The following 10 crystals that contain cadmium were calculated with TPSS in VASP 6.6.1, and the table reports their band gaps. The crystal structures used here had previously been relaxed with PBE. The mean atomic mass column follows from the formula of each crystal and is included for reference.

| crystal | structure | mean atomic mass (u) | band gap (eV) |
|---|---|---|---|
| CdHgTeSe | I-4m2 | 129.89 | 0.000 |
| CdHgTeSe | Pmm2 | 129.89 | 0.000 |
| Cd2Co3Ni3C2 | P4mm | 60.17 | 0.000 |
| Cd2Sn2TeSe3 | Pmmm | 103.34 | 0.000 |
| Mg2CdPb | Pmm2 | 92.05 | 0.000 |
| CdS | rock salt | 72.23 | 0.476 |
| Cd5TeSe4 | I-4m2 | 100.55 | 0.576 |
| ZnCd2Se3 | I-4m2 | 87.85 | 0.833 |
| Zn3CdTe4 | Amm2 | 102.37 | 1.028 |
| Cd3Pb2TeSe4 | Cm | 119.51 | 1.227 |

For Cd2Sn2TeSe3 the mean atomic mass is 103.34 u and the band gap 0.000 eV. For Zn3CdTe4 the values are 102.37 u and 1.028 eV, so only the band gap differs appreciably. The mean atomic mass and the band gap appear to be unrelated for the crystals considered here.

Calculations of this type leave open whether all of these crystals can be made, and a number of them exist only on paper.